## Table of electron affinity and minimum direct gap for films with (100) faces

The table lists the electron affinity and minimum direct gap of 10 films with (100) faces, calculated with PBE+D3 in VASP. All structures had first been relaxed with PBE.

| crystal | crystal structure | film | electron affinity (eV) | minimum direct gap (eV) |
|---|---|---|---|---|
| AlGa2P3(100) | Imm2 | 11.7 Å | 4.2 | 1.5 |
| Al2InAs2P(100) | Imm2 | 8.2 Å | 4.1 | 1.6 |
| Al2AsP(100) | P-4m2 | 9.9 Å | 4.6 | 1.2 |
| Si2PbC3(100) | Imm2 | 6.5 Å | 4.7 | 0.6 |
| AlGaInAs3(100) | Imm2 | 8.3 Å | 3.9 | 1.0 |
| GaCuS2(100) | Pmn2_1 | 5.7 Å | 4.3 | 1.0 |
| SiO2(100) | P4_12_12 | 7.6 Å | 2.6 | 5.5 |
| Mg2SnO4(100) | Pbam | 5.2 Å | 4.6 | 2.1 |
| Na4AgCl5(100) | Immm | 8.0 Å | 3.1 | 2.7 |
| SrI2(100) | Pnma | 12.6 Å | 2.4 | 3.9 |

At the top of the range in electron affinity stood Si2PbC3(100) with 4.7 eV, and at the bottom SrI2(100) with 2.4 eV. Where the electron affinity was larger, the minimum direct gap was usually smaller. This did not hold for Mg2SnO4(100) and AlGaInAs3(100). Mg2SnO4(100) had a larger electron affinity (4.6 eV, against 3.9 eV for AlGaInAs3(100)), and yet its minimum direct gap was larger: 2.1 eV against 1.0 eV.